We begin with a table of 6 crystals of space group P4/mmm and their volume per atom and density. The values come from calculations with PBE, carried out in VASP 6.6.1. Unlike the other columns, the mean atomic mass does not come from the calculations but from the formula of each crystal. Volumes calculated with PBE tend to be slightly larger than measured ones, which makes the densities slightly too low.

```
crystal  volume per atom (Å³)  mean atomic mass (u)  density (g/cm³)
AlB2Sb3                 47.06                    69             2.43
MgS2I3                  33.37                    78             3.89
SnBr3                   32.45                    90             4.58
SbSe4                   26.06                    88             5.58
InBiSe4                 25.32                   107             6.99
HfTi4Si                 19.41                    66             5.68
```

The density of InBiSe4, 6.99 g/cm³, is the highest in the table, while that of AlB2Sb3, 2.43 g/cm³, is the lowest. Crystals with a higher density tend to have a smaller volume per atom. We should not read too much into this tendency. For InBiSe4 the density is 6.99 g/cm³ and for HfTi4Si it is 5.68 g/cm³, so InBiSe4 has the higher density. Its volume per atom, however, is larger, at 25.32 Å³ against 19.41 Å³. Although InBiSe4 has the larger volume per atom, it is the denser of the two. Its atoms are heavier on average, 107 u against 66 u for HfTi4Si, and since density is the mean atomic mass divided by the volume per atom, this explains the difference.